## Computed gap between filled and empty levels and change in volume per atom, selenium-doped crystals

This table gives calculated gap between filled and empty levels and change in volume per atom of 9 selenium-doped crystals. The calculations were done with r2SCAN in the unnamed code.

| crystal | crystal structure | defect | gap between filled and empty levels (eV) | change in volume (%) |
|---|---|---|---|---|
| LiNbO2 | P6_3/mmc | Se-doped, cell of 32 atoms | 1.651 | 6.35 |
| AgGaS2 | I-42d | Se-doped, cell of 32 atoms | 1.522 | 0.89 |
| ZnO | zinc blende | Se-doped, cell of 32 atoms | 1.023 | 4.14 |
| VAg3Te4 | P-43m | Se-doped, cell of 32 atoms | 0.605 | −0.76 |
| Pb3TeS2 | P-3m1 | Se-doped, cell of 24 atoms | 0.556 | −1.35 |
| SiC | P6_3mc | Se-doped, cell of 48 atoms | 0.000 | 1.50 |
| InGaZnO4 | R3m | Se-doped, cell of 28 atoms | 0.000 | 0.74 |
| ScAlGa2In2N6 | Cm | Se-doped, cell of 36 atoms | 0.000 | 4.02 |
| CuInS2 | I-42d | Se-doped, cell of 32 atoms | 0.000 | 3.13 |

Splitting the table by whether the crystals contain indium gives a mean gap between filled and empty levels of 0.000 eV for those 3 and 0.893 eV for the others. The table shows no clear relation between gap between filled and empty levels and change in volume per atom.